### Crystals that contain titanium: elastic constant C12, Fermi velocity, basal-plane Drude plasma energy and elastic constant C33

This entry recorded the elastic constant C12, Fermi velocity, basal-plane Drude plasma energy and elastic constant C33 of 9 crystals that contain titanium. All values were calculated at the PBEsol level with the unnamed plane-wave code.

```
crystal,C12 (GPa),mean Fermi velocity (×10⁵ m/s),basal-plane Drude plasma energy (eV),C33 (GPa)
TiW2 (I4/mmm),164,4.466,7.150,343.4
TiS (P4/nmm),103,3.492,6.245,94.7
TiAl2W (P4/mmm),51,3.453,4.758,232.1
TiNb2 (CdI2 type),146,2.787,4.725,232.9
TiTaAlRu (P4mm),93,2.520,4.718,158.6
HfTiN2 (R3m),148,4.761,4.534,339.3
TiNbPtRu (P4mm),145,3.495,4.458,339.0
Ti2GaN (R3m),81,3.396,3.988,310.7
TiAl2Rh (P3m1),67,2.081,3.938,251.3
```

Crystals with a higher Fermi velocity tended to have a higher elastic constant C12 as well. The tendency did not hold for TiAl2W and TiTaAlRu. With a higher Fermi velocity (3.453 ×10⁵ m/s against 2.520 ×10⁵ m/s), TiAl2W nevertheless had the lower elastic constant C12 of the two (51 GPa against 93 GPa). The Fermi velocity ranged from 2.081 ×10⁵ m/s for TiAl2Rh to 4.761 ×10⁵ m/s for HfTiN2.